## The density and volume per atom of crystals of space group P3m1 from calculation

All values in the table were calculated with PET-OMat-S in UPET and give the density and volume per atom of 13 crystals of space group P3m1.

| crystal | density (g/cm³) | volume per atom (Å³) |
|---|---|---|
| Ga8As7N | 5.187 | 21.9 |
| NaCu4Se3S | 5.283 | 19.1 |
| Ge3C | 5.433 | 17.6 |
| VGaGeC | 5.484 | 15.5 |
| Ga3AsN2 | 5.692 | 15.2 |
| Si4SnPbC4 | 5.332 | 15.1 |
| YGa4InN6 | 5.794 | 13.5 |
| MgZn2CdO4 | 5.121 | 13.4 |
| Ta2NbVC2 | 11.011 | 13.3 |
| Fe2Co5Pt3 | 12.861 | 12.8 |
| TiWSiC3 | 6.676 | 12.3 |
| LuScO3 | 7.413 | 12.0 |
| MnFe2Co7 | 8.963 | 10.7 |

- The volume per atom ranges from 10.7 Å³ for MnFe2Co7 to 21.9 Å³ for Ga8As7N.
- A higher density mostly goes with a smaller volume per atom.
- Ge3C runs against this tendency: its density is higher than that of MgZn2CdO4 (5.433 g/cm³ vs. 5.121 g/cm³), but its volume per atom is larger (17.6 Å³ vs. 13.4 Å³).
- With a mean atomic mass of 57.48 u against 41.43 u for MgZn2CdO4, Ge3C has the higher density even though its volume per atom is larger.

Calculations of this kind do not establish that each of these crystals can be prepared, and some are purely hypothetical.